## The minimum direct gap and median optical transition energy of crystals that contain nitrogen

Below you will find 18 crystals that contain nitrogen. Their minimum direct gap and median optical transition energy were calculated with PBEsol, and VASP 6.6.1 was the program used. Unlike the other columns, the mean atomic mass comes from the formula alone, not from the calculations.

| crystal | mean atomic mass (u) | minimum direct gap (eV) | median optical transition energy (eV) |
|---|---|---|---|
| CsMg4AsN2 (P4/mmm) | 41.63 | 0.35 | 3.90 |
| Ge2PN3 (P2_1) | 36.38 | 1.34 | 4.09 |
| Al2AsN (Cm) | 35.72 | 1.65 | 4.60 |
| Al3B3SbP2N3 (P31m) | 28.26 | 0.51 | 5.14 |
| ScN (zinc blende) | 29.48 | 2.35 | 5.55 |
| ScInC3N6 (Cm) | 25.44 | 1.85 | 5.56 |
| Si2PN3 (P2_1) | 21.53 | 2.26 | 5.89 |
| SiC2N4 (Pn-3m) | 15.45 | 4.23 | 5.93 |
| LuScC3N6 (Cm) | 30.91 | 2.25 | 6.08 |
| AlGa4In3N8 (Pm) | 47.65 | 0.76 | 6.11 |
| ZnCN2 (R-3m) | 26.35 | 3.25 | 6.43 |
| CdCN2 (R-3m) | 38.11 | 2.37 | 6.62 |
| Si3Sn3N8 (Pm) | 39.46 | 1.43 | 7.32 |
| GaN (zinc blende) | 41.87 | 1.72 | 7.37 |
| ScB3N4 (P-43m) | 16.68 | 3.46 | 8.06 |
| ZnSiN2 (Pna2_1) | 30.37 | 3.61 | 8.53 |
| Si5SnN8 (Pm) | 26.51 | 3.10 | 8.80 |
| SiN2 (Pa-3) | 18.70 | 5.66 | 10.33 |

Looking down the column, SiN2 has the highest median optical transition energy in the table (10.33 eV), while CsMg4AsN2 has the lowest (3.90 eV). Next, compare median optical transition energy and minimum direct gap. In this table, a higher median optical transition energy usually goes along with a larger minimum direct gap. Exceptions do occur, such as Si3Sn3N8 compared with ScN. With 7.32 eV against 5.55 eV, Si3Sn3N8 has the higher median optical transition energy, but its minimum direct gap (1.43 eV) is smaller than that of ScN (2.35 eV). If we average separately, the 6 crystals that contain silicon reach a mean median optical transition energy of 7.80 eV, and the rest reach 5.79 eV.